## Computed volume per atom and density of selected crystals that contain phosphorus

Listed here are 21 crystals that contain phosphorus with their volume per atom and density. The values were calculated with r2SCAN+D3(BJ), using VASP 6.6.1. Unlike the other columns, the mean atomic mass comes from the formula rather than from the calculations.

```
crystal            volume per atom (Å³)  mean atomic mass (u)  density (g/cm³)
Bi8PSe3 (P3m1)                   29.750                   162              9.0
PI5 (P4/nmm)                     39.971                   111              4.6
In2AsP (P-4m2)                   26.694                    84              5.2
In5As2P3 (R3m)                   26.436                    82              5.1
PBr5 (P4/nmm)                    31.847                    72              3.7
YTaP2Cl2 (P-6m2)                 20.632                    67              5.4
Ga2In2AsP3 (Pm)                  23.259                    67              4.8
CsAg2PS4 (I-42m)                 23.820                    63              4.4
InPS4 (I222)                     25.366                    46              3.0
AsP5 (Cm)                        20.367                    38              3.1
Al2As3P4N3 (P3m1)                27.141                    37              2.3
PCl5 (P4/nmm)                    26.180                    35              2.2
VP2S6 (R3)                       20.846                    34              2.7
KP3 (I4/mcm)                     45.599                    33              1.2
Mg2PCl (R3m)                     24.410                    29              2.0
AsPO4 (Pnma)                     12.394                    28              3.8
SiP2C (Pmn2_1)                   14.536                    26              2.9
InB5P2N4 (Amm2)                  12.638                    24              3.1
Na5PF2 (P4/mmm)                  19.783                    23              1.9
AlP2N3 (P-3m1)                   11.999                    22              3.0
BPO4 (I-4)                       10.317                    18              2.8
```

- The volume per atom is largest for KP3 and smallest for BPO4, the two values being 45.599 Å³ and 10.317 Å³.
- There is a general tendency for the volume per atom to be larger in crystals with a higher mean atomic mass.
- One exception is YTaP2Cl2: its mean atomic mass of 67 u is higher than the 33 u of KP3, but its volume per atom, 20.632 Å³, is smaller than that of KP3, 45.599 Å³.